## Point defects in crystals that contain scandium and their gap between filled and empty levels and maximum atomic spin moment

We ran PBEsol calculations in CP2K on 6 point defects in crystals that contain scandium, and what you see in the table are the resulting gap between filled and empty levels and maximum atomic spin moment. Just so it's clear, the relaxation of the structures was done earlier, with r2SCAN.

```
crystal     crystal structure                             defect  gap between filled and empty levels (eV)  max. spin moment of an atom (μB)
ScGaSiGeO7                 P1          B-doped, cell of 44 atoms                                     0.401                               0.6
Sc3GaO6                   R-3         Pb-doped, cell of 40 atoms                                     0.266                               0.5
ScAl2N3                P6_3mc  Sc interstitial, cell of 49 atoms                                     0.024                               0.5
YScInN3                    Cm          C-doped, cell of 24 atoms                                     0.000                               0.4
ScNbO4                   P2/c         Sn-doped, cell of 48 atoms                                     0.000                               0.2
LuScB2O6                  R-3       Lu vacancy, cell of 39 atoms                                     0.000                               0.4
```

So gap between filled and empty levels and maximum atomic spin moment tend to rise together, and a larger gap between filled and empty levels generally means a larger maximum atomic spin moment.